For this sheet I ran PBE+D3(BJ) calculations in GPAW on 9 crystals that contain tin. The table gives the resulting minimum direct gaps. The structures used here had already been relaxed with LDA. I obtained the mean atomic mass from the formula of each crystal, not from the calculations.

```
crystal                    minimum direct gap (eV)  mean atomic mass (u)
CaSnO3 (Amm2)                                  2.6                 41.36
NaLaSn2O6 (Pmm2)                               2.5                 49.53
CaSnO3 (R3m)                                   2.9                 41.36
CaSnO3 (P4mm)                                  2.7                 41.36
ZnSnP2 (I-42d)                                 1.0                 61.51
CaSnO3 (cubic perovskite)                      3.2                 41.36
LiLaSn2O6 (Pmm2)                               2.4                 47.93
KLaSn2O6 (P4/mmm)                              2.4                 51.14
SiGeSn2N4 (Pmc2_1)                             1.2                 49.27
```

The minimum direct gap is largest for CaSnO3 (cubic perovskite), with 3.2 eV, and smallest for ZnSnP2, with 1.0 eV. Crystals with a larger minimum direct gap mostly have a lower mean atomic mass. The tendency does not hold for NaLaSn2O6 and LiLaSn2O6: although the minimum direct gap of NaLaSn2O6 (2.5 eV) is larger than that of LiLaSn2O6 (2.4 eV), the mean atomic mass of NaLaSn2O6 (49.53 u) is higher than that of LiLaSn2O6 (47.93 u).